Calculated band gap and lattice parameter a of crystals of the CdI2 type that contain bromine

The band gap and lattice parameter a of 9 crystals of the CdI2 type that contain bromine were calculated with rev-vdW-DF2 by means of VASP 6.6.1. The values are reported in the table below.

```
crystal  band gap (eV)   a (Å)
MgBr2              4.2  3.8382
PbBr2              2.3  4.4140
SnBr2              1.8  4.3215
MnBr2              1.3  3.8348
NiBr2              0.4  3.6500
CuBr2              0.0  3.6990
CrBr2              0.0  3.7868
FeBr2              0.0  3.6738
CoBr2              0.0  3.6807
```

In general, a larger band gap is accompanied by a larger lattice parameter a, although the relation is not strict. Comparison of NiBr2 with CuBr2 shows a departure from this pattern. The band gap of NiBr2 is larger (0.4 eV compared with 0.0 eV), whereas its lattice parameter a is smaller (3.6500 Å compared with 3.6990 Å).